The table below lists the calculated formation energy and effective electron mass of 12 crystals of space group Pmm2, obtained with LDA in VASP 6.6.1.

```
crystal      formation energy (eV/atom)  electron mass (mₑ)
KLaTi2O6                         -3.497                 0.6
BaZr2PbO6                        -3.258                 0.7
Zr2TiGeO8                        -3.156                 0.6
Ba2TiSnO6                        -3.101                 1.1
KLiTa2O6                         -3.021                 0.5
NaLiTa2O6                        -2.976                 0.5
Ta3SbO10                         -2.784                 0.6
Ti2SnPb3O9                       -2.362                 0.6
Sc2AlInN4                        -1.447                 0.5
Mg2Cd2SeS3                       -1.038                 0.2
Al3Ga3As2P4                      -0.461                 0.3
Al6Sb2As3P                       -0.344                 0.4
```

Looking down the table, the crystals with a higher formation energy mostly show a smaller effective electron mass. Ba2TiSnO6 does not fit this tendency: its formation energy is higher than that of KLaTi2O6 (-3.101 eV/atom against -3.497 eV/atom), yet its effective electron mass is larger (1.1 mₑ against 0.6 mₑ).

At one end of the range sits Al6Sb2As3P, with a formation energy of -0.344 eV/atom. At the other end is KLaTi2O6, with -3.497 eV/atom. The mean formation energy is -3.019 eV/atom among the 8 crystals that contain oxygen and -0.823 eV/atom among the rest. Although Zr2TiGeO8 and Ba2TiSnO6 are almost identical in formation energy (-3.156 eV/atom versus -3.101 eV/atom), they differ noticeably in effective electron mass (0.6 mₑ versus 1.1 mₑ).